Maximum zone-centre phonon frequency without LO shift and Debye temperature across crystals of space group Cm that contain silicon

The table lists maximum zone-centre phonon frequency without LO shift and Debye temperature for 9 crystals of space group Cm that contain silicon. We compute every value with MACE-MPA-0, running MACE.

| crystal | max. phonon at Γ, no LO shift (cm⁻¹) | elastic Debye temperature (K) |
|---|---|---|
| Al2SiGeO7 | 1081.3 | 691.58 |
| Sc4HfSi2GeO14 | 994.9 | 477.85 |
| Si3Ge2Sn3C4 | 692.2 | 330.77 |
| Ta3Si4Ge2C5 | 673.1 | 413.46 |
| HfW3Si5 | 465.8 | 444.02 |
| NbMo2Si5Ge | 387.1 | 648.18 |
| NbWSi3Ge | 356.1 | 557.68 |
| WSiGe | 340.1 | 517.06 |
| Ba2Sr2Si5Sn3 | 302.6 | 238.43 |

Sorting by maximum zone-centre phonon frequency without LO shift doesn't sort the crystals by Debye temperature in any clear way. Among these crystals, 3 contain tungsten. Their maximum zone-centre phonon frequency without LO shift averages 387.3 cm⁻¹, compared with 688.5 cm⁻¹ for the others.